## Crystals that contain aluminium: minimum optical phonon frequency and mean nearest-neighbour distance

We calculated the minimum optical phonon frequency and mean nearest-neighbour distance of 9 crystals that contain aluminium with PW91, using GPAW, and collect the values below. Mean atomic masses are taken from the formulas and do not depend on the calculations.

```json
[
  {"crystal": "AlNi2W", "structure": "Heusler", "min. optical phonon at Γ (cm⁻¹)": 144.42, "mean nearest-neighbour distance (Å)": 2.560, "mean atomic mass (u)": 82.1},
  {"crystal": "Al4SbAs3", "structure": "P-43m", "min. optical phonon at Γ (cm⁻¹)": 83.09, "mean nearest-neighbour distance (Å)": 2.520, "mean atomic mass (u)": 56.8},
  {"crystal": "AlBAs2", "structure": "R3m", "min. optical phonon at Γ (cm⁻¹)": 90.26, "mean nearest-neighbour distance (Å)": 2.198, "mean atomic mass (u)": 46.9},
  {"crystal": "GaAlP2", "structure": "P3m1", "min. optical phonon at Γ (cm⁻¹)": 90.92, "mean nearest-neighbour distance (Å)": 2.388, "mean atomic mass (u)": 39.7},
  {"crystal": "YAlN2", "structure": "P4/mmm", "min. optical phonon at Γ (cm⁻¹)": -308.46, "mean nearest-neighbour distance (Å)": 2.290, "mean atomic mass (u)": 36.0},
  {"crystal": "GaAlN2", "structure": "P4/mmm", "min. optical phonon at Γ (cm⁻¹)": 228.28, "mean nearest-neighbour distance (Å)": 2.094, "mean atomic mass (u)": 31.2},
  {"crystal": "GaAlN2", "structure": "R3m", "min. optical phonon at Γ (cm⁻¹)": 176.76, "mean nearest-neighbour distance (Å)": 1.923, "mean atomic mass (u)": 31.2},
  {"crystal": "ScAlN2", "structure": "P4/mmm", "min. optical phonon at Γ (cm⁻¹)": 161.89, "mean nearest-neighbour distance (Å)": 2.161, "mean atomic mass (u)": 25.0},
  {"crystal": "AlH3", "structure": "R-3c", "min. optical phonon at Γ (cm⁻¹)": 311.72, "mean nearest-neighbour distance (Å)": 1.720, "mean atomic mass (u)": 7.5}
]
```

AlH3 reaches the highest minimum optical phonon frequency in the table (311.72 cm⁻¹), while YAlN2 has the lowest (−308.46 cm⁻¹). As the minimum optical phonon frequency grows, the mean nearest-neighbour distance tends to fall, though not in every case. An exception appears between AlNi2W (minimum optical phonon frequency 144.42 cm⁻¹, mean nearest-neighbour distance 2.560 Å) and YAlN2 (minimum optical phonon frequency −308.46 cm⁻¹, mean nearest-neighbour distance 2.290 Å). The minimum optical phonon frequency is higher for AlNi2W, but its mean nearest-neighbour distance is larger. The phonon table lists imaginary frequencies as negative values. Any such value shows that the structure in its present form is not stable.